Calculated lattice parameter a, density of states near the Fermi level and density are given for 11 crystals of space group P3m1. The calculations were done with WC in GPAW. Unlike the other columns, the mean atomic mass is taken from the formula. No calculation is needed for it.

| crystal | a (Å) | DOS within 0.2 eV of the Fermi level (states/eV per atom) | mean atomic mass (u) | density (g/cm³) |
|---|---|---|---|---|
| WMoC | 3.04 | 0.47 | 97 | 13.08 |
| TiTaC | 3.06 | 0.98 | 80 | 10.09 |
| HfTaC | 3.16 | 0.94 | 124 | 13.96 |
| ZrTaC | 3.18 | 0.98 | 95 | 10.50 |
| Si3GeC2 | 3.19 | 0.25 | 30 | 3.87 |
| Si3C | 3.37 | 0.23 | 24 | 2.75 |
| InBP2 | 3.60 | 0.14 | 47 | 4.40 |
| OsPbAsP | 3.67 | 0.63 | 126 | 8.83 |
| GeSn2C | 3.87 | 0.27 | 81 | 6.15 |
| SiSn | 4.20 | 0.18 | 73 | 4.56 |
| GeSn | 4.31 | 0.12 | 96 | 5.56 |

The crystals that contain tantalum number 3. A mean density of states near the Fermi level of 0.97 states/eV per atom is found for them, against 0.29 states/eV per atom for the rest. A tendency is seen between density of states near the Fermi level and density. Where the density of states near the Fermi level is higher, the density is mostly higher too. One exception is Si3GeC2 compared with GeSn: Si3GeC2 has the higher density of states near the Fermi level of the two (0.25 states/eV per atom against 0.12 states/eV per atom), yet its density is lower (3.87 g/cm³ against 5.56 g/cm³).